Computed minimum direct gap and ionisation energy for films with (010) faces

Calculations with r2SCAN, carried out in GPAW, provide the minimum direct gap and ionisation energy of the 21 films with (010) faces listed in the table below.

| crystal | crystal structure | film | minimum direct gap (eV) | ionisation energy (eV) |
|---|---|---|---|---|
| PbCl2(010) | Pnma | 9.0 Å | 4.0 | 7.4 |
| Ga3In2As5(010) | Cm | 8.2 Å | 1.4 | 5.2 |
| BaCSNCl(010) | P2_1/m | 7.0 Å | 4.4 | 5.6 |
| SnSiO4(010) | Cmmm | 12.9 Å | 2.3 | 7.6 |
| TaVO5(010) | P2_1/m | 9.3 Å | 1.5 | 6.7 |
| Ba2TaBiO6(010) | C2/m | 9.1 Å | 1.1 | 4.4 |
| SiGe3(010) | Imm2 | 19.6 Å, H-capped | 0.6 | 4.3 |
| CaH2(010) | Pnma | 3.5 Å | 4.2 | 5.7 |
| AlB3P2N2(010) | Cm | 4.6 Å | 0.8 | 5.5 |
| Ca2Ge(010) | Pnma | 7.2 Å | 0.2 | 3.3 |
| AlIn2As3(010) | Imm2 | 12.6 Å | 1.3 | 5.2 |
| Si5Sn(010) | Imm2 | 17.8 Å, H-capped | 0.7 | 4.4 |
| CaC2(010) | C2/c | 8.2 Å | 2.5 | 5.6 |
| Si3Sn(010) | Fmm2 | 19.3 Å, H-capped | 0.7 | 4.4 |
| Pb5Se2S3(010) | Immm | 6.1 Å | 1.8 | 4.6 |
| Zn5HgTe6(010) | Cm | 6.5 Å | 2.0 | 5.4 |
| Sn3Te2Se(010) | C2/m | 13.1 Å | 0.7 | 4.6 |
| AlGa4As5(010) | Cm | 8.1 Å | 1.6 | 5.3 |
| In3AsPN(010) | Cm | 6.1 Å | 1.1 | 5.2 |
| Cu2GeS3(010) | Cc | 11.2 Å | 0.7 | 5.2 |
| GeSnTe2(010) | Cm | 8.6 Å | 1.0 | 4.9 |

Crystals with a larger minimum direct gap tend to have a higher ionisation energy as well, although the relation is not strict. Compared with AlB3P2N2(010), Pb5Se2S3(010) has the larger minimum direct gap (1.8 eV against 0.8 eV) and nevertheless the lower ionisation energy (4.6 eV against 5.5 eV), contrary to the tendency. Another case of this kind concerns Ba2TaBiO6(010) and Cu2GeS3(010). Of the two, Ba2TaBiO6(010) has the larger minimum direct gap, 1.1 eV as opposed to 0.7 eV, whereas its ionisation energy is lower: 4.4 eV against 5.2 eV for Cu2GeS3(010).